## Surface energy, electron affinity and minimum direct gap for a set of films with (11-20) faces that contain antimony

In the table below are the surface energy, electron affinity and minimum direct gap of 10 films with (11-20) faces that contain antimony. These values were not taken from elsewhere but calculated by us with PBEsol in GPAW.

```
crystal           crystal structure    film  surface energy (J/m²)  electron affinity (eV)  minimum direct gap (eV)
In3SbAs2(11-20)                P3m1   6.6 Å                    0.5                    4.54                    0.576
GaBSb2(11-20)                  P3m1   7.9 Å                    0.4                    4.25                    0.711
AlInSbAs(11-20)                P3m1  13.0 Å                    0.5                    4.15                    0.780
GaSb(11-20)                wurtzite   6.5 Å                    0.5                    4.49                    0.904
In2SbP(11-20)                   R3m   8.7 Å                    0.5                    3.95                    0.919
LiSbTe2(11-20)                 R-3m   8.5 Å                    0.3                    4.06                    0.955
AlGaInSb3(11-20)               P3m1   4.4 Å                    0.4                    3.82                    1.285
AlInSbP(11-20)                 P3m1   8.5 Å                    0.5                    3.85                    1.319
AlBSbAs(11-20)                  R3m   3.8 Å                    0.7                    4.07                    1.330
Ga3Sb2P(11-20)                 P3m1   4.2 Å                    0.5                    3.64                    1.577
```

There is a general tendency for the minimum direct gap to be smaller where the electron affinity is larger, even if not every crystal follows it. The comparison between AlBSbAs(11-20) and In2SbP(11-20) runs the other way. Although the electron affinity of AlBSbAs(11-20) is larger, at 4.07 eV against 3.95 eV, its minimum direct gap is larger, at 1.330 eV against 0.919 eV. The 3 crystals that contain phosphorus have a mean electron affinity of 3.81 eV, against 4.20 eV for the remaining ones.